# Computed minimum direct gap, surface energy and ionisation energy of films with (11-20) faces

We calculated minimum direct gap, surface energy and ionisation energy for 11 films with (11-20) faces. The method was PBE and the program was GPAW. The results are collected in the table below.

```json
[
  {"crystal": "Al2GaSb3(11-20)", "crystal structure": "P3m1", "film": "4.4 Å", "minimum direct gap (eV)": 1.40, "surface energy (J/m²)": 0.4, "ionisation energy (eV)": 5.039},
  {"crystal": "CaGa2Sb2(11-20)", "crystal structure": "R-3m", "film": "8.7 Å", "minimum direct gap (eV)": 0.24, "surface energy (J/m²)": 0.6, "ionisation energy (eV)": 3.935},
  {"crystal": "YAlO3(11-20)", "crystal structure": "R-3c", "film": "8.0 Å", "minimum direct gap (eV)": 3.90, "surface energy (J/m²)": 1.2, "ionisation energy (eV)": 6.368},
  {"crystal": "MgSiO3(11-20)", "crystal structure": "R-3", "film": "9.6 Å", "minimum direct gap (eV)": 3.54, "surface energy (J/m²)": 1.3, "ionisation energy (eV)": 6.687},
  {"crystal": "HfAl2CdO6(11-20)", "crystal structure": "P-3m1", "film": "3.4 Å", "minimum direct gap (eV)": 3.00, "surface energy (J/m²)": 0.6, "ionisation energy (eV)": 6.555},
  {"crystal": "YAl3N4(11-20)", "crystal structure": "P3m1", "film": "4.9 Å", "minimum direct gap (eV)": 1.58, "surface energy (J/m²)": 1.4, "ionisation energy (eV)": 4.292},
  {"crystal": "MgCd2Te3(11-20)", "crystal structure": "P3m1", "film": "7.0 Å", "minimum direct gap (eV)": 1.74, "surface energy (J/m²)": 0.3, "ionisation energy (eV)": 5.429},
  {"crystal": "Al2InSb2As(11-20)", "crystal structure": "P3m1", "film": "4.4 Å", "minimum direct gap (eV)": 1.51, "surface energy (J/m²)": 0.4, "ionisation energy (eV)": 5.175},
  {"crystal": "CsKBr2(11-20)", "crystal structure": "R-3m", "film": "9.9 Å", "minimum direct gap (eV)": 3.79, "surface energy (J/m²)": 0.2, "ionisation energy (eV)": 5.453},
  {"crystal": "Zn4TeSe2S(11-20)", "crystal structure": "P3m1", "film": "4.1 Å", "minimum direct gap (eV)": 2.75, "surface energy (J/m²)": 0.2, "ionisation energy (eV)": 5.947},
  {"crystal": "GaAs(11-20)", "crystal structure": "wurtzite", "film": "4.1 Å", "minimum direct gap (eV)": 1.81, "surface energy (J/m²)": 0.4, "ionisation energy (eV)": 5.501}
]
```

YAlO3(11-20) has the largest minimum direct gap in the table, 3.90 eV. At the other end, CaGa2Sb2(11-20) has the smallest minimum direct gap, 0.24 eV. Sorting the rows by minimum direct gap reveals a pattern. Crystals whose minimum direct gap is larger tend to have an ionisation energy that is higher, though not in every case. The tendency does not hold everywhere. Take YAlO3(11-20) and MgSiO3(11-20). The minimum direct gap of YAlO3(11-20) is 3.90 eV and that of MgSiO3(11-20) is 3.54 eV, so YAlO3(11-20) has the larger minimum direct gap. Even so, the ionisation energy of YAlO3(11-20) is lower than that of MgSiO3(11-20), 6.368 eV compared with 6.687 eV. Averaged over the 3 crystals that contain antimony, the minimum direct gap is 1.05 eV. Averaged over all other crystals, it is 2.76 eV.